### Table: net spin moment per atom and work function of films with (001) faces

The table lists net spin moment per atom and work function for 19 films with (001) faces. All values were calculated with PBE in GPAW.

| crystal | crystal structure | film | net moment per atom (μB) | work function (eV) |
|---|---|---|---|---|
| Fe2Co(001) | – | 12 Å, Fe at the surface | 2.342 | 4.8 |
| CrTe(001) | rock salt | 17.2 Å | 1.999 | 4.1 |
| Co(001) | Fd-3m | 6.0 Å | 1.798 | 3.4 |
| FeNi(001) | P2/m | 6.2 Å | 1.730 | 4.8 |
| Mn2As(001) | P4/nmm | 19.0 Å | 1.707 | 3.6 |
| Fe2Ni3(001) | – | 13 Å, Ni at the surface | 1.502 | 4.5 |
| Cr3S4(001) | C2/m | 16.2 Å | 1.201 | 5.2 |
| Co2Ni2PdPt(001) | – | 13 Å, Pd at the surface | 0.980 | 4.7 |
| Mn3AsP2(001) | – | 9 Å, As at the surface | 0.924 | 4.8 |
| NiO(001) | rock salt | 8.4 Å | 0.890 | 4.4 |
| MnP(001) | Pnma | 11.7 Å | 0.850 | 4.9 |
| CoCu2(001) | I4/mmm | 16.8 Å | 0.541 | 4.2 |
| In5Mo2(001) | – | 13 Å, Mo at the surface | 0.468 | 4.2 |
| V4GaS8(001) | F-43m | 9.8 Å | 0.384 | 5.1 |
| CePtSi2(001) | Cmcm | 4.2 Å | 0.211 | 4.1 |
| Sr2VO4(001) | I4/mmm | 19.1 Å | 0.118 | 1.9 |
| VO2(001) | rutile | 4.3 Å | 0.111 | 5.0 |
| Al2CoNi(001) | Cmcm | 4.1 Å | 0.000 | 4.7 |
| Sc2TiN3(001) | – | 14 Å, Ti at the surface | 0.000 | 3.1 |

There is no clear link between work function and net spin moment per atom in these data. 3 crystals here contain iron. Their mean net spin moment per atom is 1.858 μB. For the others, it is 0.761 μB.